# Volume per atom, minimum direct gap and Young's modulus of crystals of space group P-4m2, as calculated

What you see in the table are the volume per atom, minimum direct gap and Young's modulus of 12 crystals of space group P-4m2, calculated with PBEsol using VASP 6.6.1.

```
crystal,volume per atom (Å³),minimum direct gap (eV),Young's modulus (GPa)
ZrTiPd2Sn2,20.105,0.50,149.5
LiIn3P2Te2,28.503,0.69,43.3
ZnCd3Te4,32.571,0.72,43.0
Ga3InN4,12.309,0.86,224.6
AlIn5P6,24.473,0.89,88.0
Lu2O3,14.520,1.06,129.5
ScAlP2,22.906,1.25,29.2
NaTiCuN2,13.775,1.40,105.2
MgZnTe2,30.618,1.53,42.9
Y3GaN4,16.037,1.62,85.3
AlInB2N4,8.966,1.80,352.5
Sr2CdSe2F2,21.768,1.89,71.4
```

If you scan the Young's modulus column, the top value belongs to AlInB2N4 with 352.5 GPa and the bottom value to ScAlP2 with 29.2 GPa. Roughly speaking, the crystals with the larger volume per atom are the ones with the lower Young's modulus, though there are exceptions. ZrTiPd2Sn2 and NaTiCuN2 go against the trend. ZrTiPd2Sn2 has the larger volume per atom of the two (20.105 Å³ versus 13.775 Å³), but its Young's modulus of 149.5 GPa is higher than the 105.2 GPa we get for NaTiCuN2. Averaged over the 4 crystals that contain nitrogen, the Young's modulus is 191.9 GPa. Over the remaining crystals it is 74.6 GPa.